Below are outward shift of the neighbours, defect formation energy and maximum shift of a host atom for 6 point defects in crystals that contain niobium. The values come from PBEsol calculations run in VASP 6.6.1.

| crystal | crystal structure | defect | mean outward shift of neighbours (Å) | defect formation energy (eV) | max. shift of a host atom (Å) |
|---|---|---|---|---|---|
| HfNbCN | P4/mmm | Hf vacancy, +1.5% biaxial strain in the (001) plane, cell of 31 atoms | 0.03 | 4.3 | 0.075 |
| Nb7MoN8 | Pmm2 | Nb vacancy (site 5 of 5), cell of 31 atoms | 0.04 | 2.4 | 0.072 |
| TiNb4CN4 | C2/m | Nb vacancy (next to 2 C and 4 N), cell of 29 atoms | 0.01 | 2.0 | 0.147 |
| NbW3Mo3 | R3m | Mo vacancy (next to 3 Mo, 3 Nb and 2 W), cell of 27 atoms | -0.03 | 3.7 | 0.094 |
| TiNbAl6 | C2/m | Al vacancy (next to 8 Al, 1 Nb and 3 Ti), cell of 23 atoms | -0.04 | 2.8 | 0.130 |
| ZrHf2NbO8 | Amm2 | O vacancy (site 5 of 6), cell of 23 atoms | -0.05 | 5.2 | 0.384 |

- Outward shift of the neighbours and maximum shift of a host atom tend to move in opposite directions. A larger outward shift of the neighbours usually comes with a smaller maximum shift of a host atom.
- The Nb vacancy in TiNb4CN4 and the Mo vacancy in NbW3Mo3 go against this. The Nb vacancy in TiNb4CN4 has the larger outward shift of the neighbours (0.01 Å against -0.03 Å), yet its maximum shift of a host atom is larger: 0.147 Å against 0.094 Å.
- Mean maximum shift of a host atom: 0.098 Å for the 3 crystals that contain nitrogen, 0.203 Å for the others.

Neutral defects only. Exchanged atoms come from or go to the pure elements.